## Point defects in crystals that contain aluminium and their calculated defect formation energy, outward shift of the neighbours and maximum gap near the Fermi level

Calculations with PBE in VASP have given us the defect formation energy, outward shift of the neighbours and maximum gap near the Fermi level of 11 point defects in crystals that contain aluminium, which are set out in the table below.

```json
[
  {"crystal": "AlBN2", "crystal structure": "R3m", "defect": "N vacancy (next to 1 B), cell of 27 atoms", "defect formation energy (eV)": 4.33, "mean outward shift of neighbours (Å)": 0.252, "max. gap near the Fermi level (eV)": 2.6},
  {"crystal": "GaAlN2", "crystal structure": "P3m1", "defect": "Al vacancy, cell of 35 atoms", "defect formation energy (eV)": 8.88, "mean outward shift of neighbours (Å)": 0.247, "max. gap near the Fermi level (eV)": 1.9},
  {"crystal": "Al5Ga2InN8", "crystal structure": "P-42m", "defect": "In-on-Al antisite (site 2 of 2), cell of 32 atoms", "defect formation energy (eV)": 3.69, "mean outward shift of neighbours (Å)": 0.198, "max. gap near the Fermi level (eV)": 2.2},
  {"crystal": "ScAlCu2O4", "crystal structure": "P-3m1", "defect": "Sc vacancy, cell of 31 atoms", "defect formation energy (eV)": 10.24, "mean outward shift of neighbours (Å)": 0.137, "max. gap near the Fermi level (eV)": 1.5},
  {"crystal": "Al2GaInN4", "crystal structure": "P-42m", "defect": "N-on-Al antisite, cell of 32 atoms", "defect formation energy (eV)": 8.61, "mean outward shift of neighbours (Å)": 0.106, "max. gap near the Fermi level (eV)": 0.6},
  {"crystal": "AlGa5P6", "crystal structure": "P3m1", "defect": "Ga-on-P antisite (site 2 of 6), cell of 36 atoms", "defect formation energy (eV)": 2.42, "mean outward shift of neighbours (Å)": 0.073, "max. gap near the Fermi level (eV)": 0.5},
  {"crystal": "AlP", "crystal structure": "Imm2", "defect": "P-on-Al antisite, +0.8% biaxial strain in the (110) plane, cell of 32 atoms", "defect formation energy (eV)": 4.26, "mean outward shift of neighbours (Å)": 0.045, "max. gap near the Fermi level (eV)": 0.8},
  {"crystal": "AlGa3In2N6", "crystal structure": "P3m1", "defect": "N vacancy (site 2 of 6), cell of 35 atoms", "defect formation energy (eV)": 2.59, "mean outward shift of neighbours (Å)": -0.014, "max. gap near the Fermi level (eV)": 0.7},
  {"crystal": "AlInS3", "crystal structure": "R-3", "defect": "Al vacancy, cell of 29 atoms", "defect formation energy (eV)": 4.64, "mean outward shift of neighbours (Å)": -0.033, "max. gap near the Fermi level (eV)": 0.9},
  {"crystal": "GaAlAs2", "crystal structure": "Cm", "defect": "Al vacancy (site 2 of 3), cell of 23 atoms", "defect formation energy (eV)": 3.57, "mean outward shift of neighbours (Å)": -0.112, "max. gap near the Fermi level (eV)": 0.5},
  {"crystal": "Y2ScAlN4", "crystal structure": "P2/m", "defect": "Al-on-Y antisite (site 1 of 2), cell of 32 atoms", "defect formation energy (eV)": 1.61, "mean outward shift of neighbours (Å)": -0.145, "max. gap near the Fermi level (eV)": 0.6}
]
```

Of all the entries, the N vacancy in AlBN2 shows the largest outward shift of the neighbours, namely 0.252 Å, and the Al-on-Y antisite in Y2ScAlN4 the smallest, namely -0.145 Å. In most cases, the crystals whose maximum gap near the Fermi level is larger are also those whose outward shift of the neighbours is larger.

The comparison between the Al vacancy in AlInS3 and the N-on-Al antisite in Al2GaInN4 runs the other way. Although the maximum gap near the Fermi level of the Al vacancy in AlInS3 is larger, at 0.9 eV against 0.6 eV, its outward shift of the neighbours is smaller, at -0.033 Å against 0.106 Å. Another pair that departs from the tendency is the N vacancy in AlGa3In2N6 and the Ga-on-P antisite in AlGa5P6. Although the maximum gap near the Fermi level of the N vacancy in AlGa3In2N6 is larger, at 0.7 eV compared with 0.5 eV, its outward shift of the neighbours is smaller, with -0.014 Å against 0.073 Å for the Ga-on-P antisite in AlGa5P6. The defect energies are for neutral defects, taking the pure elements as the reservoir for the atoms that are added or removed.